# Results for crystals that contain nitrogen: Young's modulus, mean nearest-neighbour distance and bulk modulus

This section reports calculated values of the Young's modulus, mean nearest-neighbour distance and bulk modulus for 9 crystals that contain nitrogen. All calculations were carried out in UPET at the PET-OMat-S level.

| crystal | structure | Young's modulus (GPa) | mean nearest-neighbour distance (Å) | bulk modulus (GPa) |
|---|---|---|---|---|
| Zr5CN4 | I4/m | 353 | 2.295 | 233.63 |
| Sc5InN6 | C2/m | 317 | 2.240 | 187.27 |
| Na2AgN | P4/mmm | 39 | 2.237 | 31.53 |
| ZrMoN2 | P-3m1 | 371 | 2.227 | 258.88 |
| Na2TaNbN4 | C2/m | 218 | 2.220 | 129.10 |
| Nb3VC2N2 | Cm | 419 | 2.167 | 294.95 |
| ZrTi7N4 | Cm | 286 | 2.092 | 190.94 |
| VMo2N3 | P-6 | 247 | 2.017 | 291.42 |
| Al3In2BN6 | P1 | 274 | 1.821 | 182.51 |

The Young's modulus ranges from 39 GPa for Na2AgN to 419 GPa for Nb3VC2N2. The bulk modulus and the Young's modulus show a broad tendency to go together. Crystals with a higher bulk modulus mostly also have a higher Young's modulus.

Against this tendency, VMo2N3 has a higher bulk modulus than Sc5InN6 (291.42 GPa and 187.27 GPa) but a lower Young's modulus (247 GPa and 317 GPa). The crystals Nb3VC2N2 and VMo2N3 have nearly the same bulk modulus (294.95 GPa and 291.42 GPa) but clearly different values of Young's modulus (419 GPa and 247 GPa).